## Crystals that contain titanium: elastic constant C13, elastic constant C44 and bulk modulus

Calculated here with PBEsol in the unnamed code: elastic constant C13, elastic constant C44 and bulk modulus of 17 crystals that contain titanium, one row per crystal.

```
crystal             C13 (GPa)  C44 (GPa)  bulk modulus (GPa)
Li2TiWO6 (P4/m)         63.19       75.9               158.0
ZrTiGe (I4/mmm)         67.92       56.4               123.5
TiCdCo6C2 (P4/mmm)     156.95       87.8               251.2
Ti2RuC2N (P-3m1)       232.38      200.7               299.8
Ti3MoN4 (P-6m2)        113.77      173.0               305.6
Ti4InGeC2 (P-6m2)       76.28      110.3               152.0
TiNbC2 (P-3m1)         129.61      130.6               265.1
Ti3Mo3C2O4 (P-3m1)     177.87      121.6               269.9
Ti2GaMo (P4/mmm)       104.71       54.1               154.3
TiNb2GeC4 (P3m1)       167.89       62.0               180.9
HfTi2N3 (P-3m1)        189.40      217.3               284.5
Ti3Ni2 (P-3m1)         114.58       36.9               140.8
Hf2TiC3 (I4/mmm)       105.58      166.8               249.3
Ti2AsC (R-3m)          139.20       96.0               172.3
Ti3AlN4 (P3m1)         169.51       60.0               203.5
Ti3MoC4 (I4/mmm)       122.06      193.0               296.9
TiV2N (P4/nmm)         148.85       59.5               229.3
```

On the whole, elastic constant C44 and bulk modulus rise together. Where the elastic constant C44 is higher, the bulk modulus is mostly higher too. Compared with TiV2N, Ti4InGeC2 has a higher elastic constant C44, 110.3 GPa against 59.5 GPa, and nevertheless a lower bulk modulus, 152.0 GPa against 229.3 GPa. Those that contain germanium, 3 in number, average a bulk modulus of 152.1 GPa. For the other crystals the mean is 234.3 GPa.